# Record of density of states near the Fermi level and Fermi velocity for crystals that contain palladium

Below: density of states near the Fermi level and Fermi velocity for 11 crystals that contain palladium, as calculated with revTPSS in VASP 6.6.1. Before these runs, the structures had been relaxed using PBE. Mean atomic mass was not a result of the runs. It was worked out from each formula.

\begin{tabular}{lrrr}
\hline
crystal & DOS within 0.2 eV of the Fermi level (states/eV per atom) & mean Fermi velocity (×10⁵ m/s) & mean atomic mass (u) \\
\hline
NiPdPt2 (Pmmm) & 1.35 & 2.9 & 138.8 \\
Fe2CoPd (P-6m2) & 1.26 & 2.3 & 69.3 \\
CoPd (R-3m) & 1.12 & 3.5 & 82.7 \\
PdWSi (I4mm) & 0.92 & 3.2 & 106.1 \\
FeCoPd (I4mm) & 0.74 & 3.3 & 73.7 \\
Fe2CoPd (P4/mmm) & 0.59 & 3.8 & 69.3 \\
PdPtBiSb (P3m1) & 0.55 & 7.1 & 158.1 \\
PdPtSbAs (P3m1) & 0.55 & 6.1 & 124.5 \\
NaPdPtSb (P3m1) & 0.53 & 5.1 & 111.6 \\
PdPtPbSb (P3m1) & 0.48 & 7.4 & 157.6 \\
CdPdPtSb (P3m1) & 0.45 & 8.1 & 133.9 \\
\hline
\end{tabular}

Crystals with a higher density of states near the Fermi level mostly had a lower Fermi velocity. PdPtBiSb and NaPdPtSb were one exception. Although PdPtBiSb had the higher density of states near the Fermi level (0.55 states/eV per atom, against 0.53 states/eV per atom for NaPdPtSb), its Fermi velocity of 7.1 ×10⁵ m/s was higher than the 5.1 ×10⁵ m/s of NaPdPtSb.